Calculated mean nearest-neighbour distance and surface energy of films with (110) faces

The table lists the mean nearest-neighbour distance and surface energy of 12 films with (110) faces, calculated with MACE-MPA-0 in MACE 0.3.16.

| crystal | crystal structure | film | mean nearest-neighbour distance (Å) | surface energy (J/m²) |
|---|---|---|---|---|
| Mn2ZnAl(110) | P4/mmm | 7.7 Å | 2.588 | 1.686 |
| CoNi2Cu3(110) | Pmmm | 8.2 Å | 2.466 | 1.653 |
| CoNiW2(110) | Pmmm | 4.3 Å | 2.505 | 2.317 |
| HfSiO4(110) | F-43m | 5.8 Å | 1.677 | 1.393 |
| HfNiSn(110) | half-Heusler | 10.8 Å | 2.606 | 1.644 |
| Co3Pd(110) | Pmmm | 4.1 Å | 2.435 | 1.748 |
| CsKSnCl6(110) | F-43m | 11.1 Å | 2.698 | 0.069 |
| GaAs(110) | zinc blende | 4.1 Å | 2.437 | 0.529 |
| VNiSi(110) | half-Heusler | 5.7 Å | 2.319 | 1.930 |
| ZrHfO4(110) | I4_1/a | 7.1 Å | 2.034 | 0.886 |
| NbZn2Fe(110) | P4/mmm | 5.8 Å | 2.598 | 1.537 |
| Ta2Ni3(110) | P4/nmm | 8.9 Å | 2.529 | 1.973 |

The mean nearest-neighbour distance is largest for CsKSnCl6(110), at 2.698 Å, and smallest for HfSiO4(110), at 1.677 Å. For these crystals, the mean nearest-neighbour distance is not a useful indicator of the surface energy. With a mean nearest-neighbour distance of 2.435 Å for Co3Pd(110) and 2.437 Å for GaAs(110), the two are almost equal in mean nearest-neighbour distance. Their surface energy, at 1.748 J/m² and 0.529 J/m², is not.